Calculated distance to the site's neighbours and density of states near the Fermi level are given here for 7 point defects in crystals that contain germanium. The method is PBEsol, and the program is the unnamed code.

\begin{tabular}{lrrrr}
\hline
crystal & crystal structure & defect & mean distance to neighbours (Å) & DOS within 0.4 eV of the Fermi level (states/eV per atom) \\
\hline
Ti2SiGe & C2/m & 20\% As & 2.83 & 0.62 \\
BaMg2Ge2 & I4/mmm & Pb-doped, cell of 25 atoms & 2.93 & 0.41 \\
WSiGe & Amm2 & 25\% Sn & 2.76 & 0.23 \\
GeSn & Imm2 & 10\% As & 2.70 & 0.21 \\
Si3GeSn2C4 & R3m & P-doped, cell of 30 atoms & 2.37 & 0.16 \\
Ge3Sn & P3m1 & Ga-doped, cell of 36 atoms & 2.48 & 0.12 \\
Ge & diamond & P-doped, cell of 54 atoms & 2.43 & 0.08 \\
\hline
\end{tabular}

Of the crystals in the table, Pb-doped BaMg2Ge2 has the largest distance to the site's neighbours, at 2.93 Å. The smallest distance to the site's neighbours belongs to P-doped Si3GeSn2C4, at 2.37 Å. A larger distance to the site's neighbours mostly goes with a higher density of states near the Fermi level. This is a tendency, not a strict rule. The tendency fails for Pb-doped BaMg2Ge2 and Ti2SiGe with 20% As. The distance to the site's neighbours is 2.93 Å for Pb-doped BaMg2Ge2 and 2.83 Å for Ti2SiGe with 20% As. The density of states near the Fermi level is 0.41 states/eV per atom for Pb-doped BaMg2Ge2 and 0.62 states/eV per atom for Ti2SiGe with 20% As, so that of Pb-doped BaMg2Ge2 is lower. The 3 crystals that contain tin have a mean distance to the site's neighbours of 2.52 Å. For the others the mean is 2.74 Å.